## Results for crystals that contain hafnium: elastic constant C13, bulk modulus and elastic constant C44

We ran PET-OMat-S calculations in UPET for 11 crystals that contain hafnium. The table gives the resulting elastic constant C13, bulk modulus and elastic constant C44 for each of them. Not all of these crystals may be possible to make, and calculations of this kind can't tell us which. Some exist only on paper.

| crystal | structure | C13 (GPa) | bulk modulus (GPa) | C44 (GPa) |
|---|---|---|---|---|
| Hf4Ti3C3N4 | I4mm | 116 | 246.65 | 149.68 |
| HfTaWC3 | I4mm | 127 | 290.84 | 139.32 |
| HfAlWC | P-6m2 | 126 | 173.78 | 126.23 |
| HfCrAlC | P6_3mc | 84 | 142.29 | 118.88 |
| Zr2HfN3 | I4/mmm | 117 | 240.16 | 100.72 |
| Hf5Al2C3 | R-3m | 74 | 148.39 | 100.54 |
| Sr3HfMn2O9 | P4/mmm | 64 | 134.76 | 85.17 |
| HfMn6Ga6 | P6/mmm | 50 | 108.89 | 63.51 |
| ZrHfAs3Se | P4mm | 62 | 110.20 | 56.31 |
| Li2HfCoP2 | P-4m2 | 32 | 60.73 | 23.76 |
| BaHfTi2O6 | P4/mmm | 89 | 166.14 | 3.44 |

On the whole, a higher bulk modulus tends to come with a higher elastic constant C13. This does not hold for Hf4Ti3C3N4 and HfAlWC. The bulk modulus of Hf4Ti3C3N4 is higher (246.65 GPa against 173.78 GPa), but its elastic constant C13 of 116 GPa is lower than the 126 GPa of HfAlWC. Splitting the table helps here: the 5 crystals that contain carbon have an average elastic constant C13 of 105 GPa, the other crystals one of 69 GPa. The highest elastic constant C13 in the table belongs to HfTaWC3, with 127 GPa, and the lowest to Li2HfCoP2, with 32 GPa.